## Table of calculated density, mean nearest-neighbour distance, bulk modulus and shear modulus for crystals that contain oxygen

Listed below are the density, mean nearest-neighbour distance, bulk modulus and shear modulus of 14 crystals that contain oxygen, as calculated with PET-MAD-S 1.6 using UPET 0.3.1.

| crystal | density (g/cm³) | mean nearest-neighbour distance (Å) | bulk modulus (GPa) | shear modulus (GPa) |
|---|---|---|---|---|
| HfWSiGeO8 (P-1) | 8.080 | 1.84 | 262.90 | 151.7 |
| HfGeO4 (I4_1/a) | 8.461 | 1.83 | 236.79 | 103.3 |
| HfWO4 (Pc) | 10.781 | 2.03 | 226.03 | 90.8 |
| NbWO4 (I-4m2) | 8.314 | 1.99 | 198.69 | 84.9 |
| MoPbO3 (cubic perovskite) | 9.188 | 2.16 | 197.80 | 56.7 |
| ZrAg2WO6 (R-3) | 7.907 | 2.03 | 168.11 | 71.7 |
| ReMoO6 (P4mm) | 5.830 | 1.82 | 165.32 | 86.0 |
| MoO3 (P6/mmm) | 4.012 | 1.90 | 163.08 | 105.7 |
| GaInO3 (R3) | 6.704 | 2.00 | 160.22 | 76.1 |
| Sr4AlSbO8 (C2/m) | 5.452 | 2.10 | 123.20 | 76.6 |
| WMoO6 (P2_1/m) | 5.540 | 1.80 | 114.47 | 76.3 |
| MgO (P4_2/mnm) | 2.706 | 1.95 | 113.82 | 41.8 |
| Cd2As2O7 (C2/m) | 5.352 | 1.78 | 104.25 | 37.6 |
| WGe4PbO8 (P2/m) | 5.998 | 1.85 | 51.54 | 23.1 |

Where the density is higher, the bulk modulus is mostly higher too. Counter to this tendency, the bulk modulus of WGe4PbO8 (51.54 GPa) is lower than that of MoO3 (163.08 GPa), even though the density of WGe4PbO8 is higher (5.998 g/cm³ vs 4.012 g/cm³). An additional case in which the trend is not obeyed is given by MoPbO3 and HfWSiGeO8. Of the two, the higher density is found for MoPbO3, at 9.188 g/cm³ versus 8.080 g/cm³, while the bulk modulus of MoPbO3 is lower, at 197.80 GPa versus 262.90 GPa.